Calculated volume per atom, band gap and lattice parameter c are tabulated for 14 crystals of space group R-3m that contain sulfur. Calculations were done with LDA in GPAW 26.7.0.

\begin{tabular}{lrrr}
\hline
crystal & volume per atom (Å³) & band gap (eV) & c (Å) \\
\hline
PbSnS2 & 23.88 & 0.000 & 19.96 \\
Pb2SO & 20.36 & 0.000 & 18.96 \\
TaS2 & 18.48 & 0.000 & 17.74 \\
InTlS2 & 22.55 & 0.161 & 21.58 \\
Pb2SeS & 26.13 & 0.000 & 20.55 \\
Mg2SeS & 18.19 & 1.875 & 18.22 \\
LuTlS2 & 23.07 & 0.904 & 21.89 \\
Cd2SeS & 20.22 & 0.000 & 18.91 \\
Sb2S3 & 22.64 & 0.000 & 26.55 \\
InAuS2 & 22.75 & 0.802 & 21.74 \\
Sn2SeS & 24.23 & 0.000 & 20.02 \\
InAgS2 & 18.53 & 0.000 & 18.47 \\
NaTiS2 & 16.92 & 0.000 & 19.80 \\
NaScS2 & 18.87 & 1.420 & 19.31 \\
\hline
\end{tabular}

Where the volume per atom is larger, the lattice parameter c is usually larger as well. The trend is not followed by Pb2SeS and Sb2S3. The volume per atom of Pb2SeS is larger (26.13 Å³, against 22.64 Å³ for Sb2S3), while the lattice parameter c of Pb2SeS, at 20.55 Å, is smaller than the 26.55 Å of Sb2S3. The lattice parameter c ranges from 17.74 Å for TaS2 to 26.55 Å for Sb2S3. With almost equal volume per atom, 22.55 Å³ for InTlS2 and 22.64 Å³ for Sb2S3, the two still differ clearly in lattice parameter c (21.58 Å and 26.55 Å).

LDA usually gives band gaps smaller than those measured.